The electron affinity, in-plane Young's modulus and band gap given here for 8 sheets that contain bromine are results of r2SCAN calculations carried out with VASP.

```
crystal   electron affinity (eV)  in-plane Young's modulus (N/m)  band gap (eV)
Mg2BrCl3                   2.597                              33          4.395
Mg2Br3Cl                   2.766                              25          4.295
CdPb2Br6                   3.725                              18          3.483
PbBrF                      3.963                              50          3.490
NbS2Br2                    3.998                              50          1.898
AgBr                       4.474                               8          2.234
BiBrO                      4.755                              91          2.846
CoBr2                      5.209                              37          1.513
```

A tendency is seen for the band gap to be smaller in crystals whose electron affinity is larger. BiBrO does not follow this tendency. Compared with NbS2Br2, it has the larger electron affinity (4.755 eV against 3.998 eV), but the larger band gap (2.846 eV against 1.898 eV). Among the crystals listed, the electron affinity is largest for CoBr2 at 5.209 eV and smallest for Mg2BrCl3 at 2.597 eV. For PbBrF and NbS2Br2, the electron affinity is almost the same (3.963 eV, 3.998 eV), whereas the band gap is clearly different (3.490 eV, 1.898 eV).